Films that contain tin and their calculated mean nearest-neighbour distance and density of states near the Fermi level

For 8 films that contain tin, the mean nearest-neighbour distance and density of states near the Fermi level were computed at the LDA level with Quantum ESPRESSO. The results are collected in the table.

```
crystal              crystal structure                     film  mean nearest-neighbour distance (Å)  DOS within 0.2 eV of the Fermi level (states/eV per atom)
CuSn(10-10)                  NiAs type                    7.1 Å                               2.5068                                                      0.504
Cu3Pt3Si2Sn4(10-10)                  –  11 Å, Si at the surface                               2.5252                                                      0.449
RhSn(001)                        P2_13                    7.6 Å                               2.6113                                                      0.600
CuPtSn2(10-10)                       –  11 Å, Sn at the surface                               2.6155                                                      0.467
Cu3Pt3Sn4Pb2(10-10)                  –  11 Å, Pb at the surface                               2.6208                                                      0.466
AgAu2Sn(11-20)                   P-6m2                    6.2 Å                               2.7080                                                      0.378
Ag2PdSn(100)                      Pmmn                    9.3 Å                               2.7356                                                      0.366
Sn2AsI(11-20)                     R-3m                    6.4 Å                               2.8782                                                      0.353
```

Crystals with a higher density of states near the Fermi level tend to have a smaller mean nearest-neighbour distance. An exception is formed by CuPtSn2(10-10) and Cu3Pt3Si2Sn4(10-10): the density of states near the Fermi level of CuPtSn2(10-10) (0.467 states/eV per atom) is higher than that of Cu3Pt3Si2Sn4(10-10) (0.449 states/eV per atom), yet its mean nearest-neighbour distance (2.6155 Å) is larger than that of Cu3Pt3Si2Sn4(10-10) (2.5252 Å). Among the crystals listed, RhSn(001) has the highest density of states near the Fermi level, at 0.600 states/eV per atom, and Sn2AsI(11-20) the lowest, at 0.353 states/eV per atom.